## Volume per atom, shear modulus and lattice parameter c across crystals of space group Fmm2 that contain tin

The table below lists 8 crystals of space group Fmm2 that contain tin with their volume per atom, shear modulus and lattice parameter c, all calculated with GFN1-xTB in tblite.

| crystal | volume per atom (Å³) | shear modulus (GPa) | c (Å) |
|---|---|---|---|
| Si4Ge3Sn | 23.770 | 36.09 | 11.4228 |
| Si9Ge2Sn | 24.182 | 29.95 | 10.0051 |
| Si4GeSn3 | 25.617 | 27.11 | 11.7578 |
| Si2GeSn | 25.936 | 22.16 | 10.3246 |
| Si2Ge4SnPb | 26.569 | 24.19 | 11.9148 |
| Si2Ge3Sn3 | 26.592 | 25.22 | 11.8606 |
| Ge3Sn | 27.254 | 19.90 | 10.3490 |
| SiSn3 | 32.095 | 15.32 | 10.6782 |

Knowing the volume per atom of a crystal here tells us little about its lattice parameter c.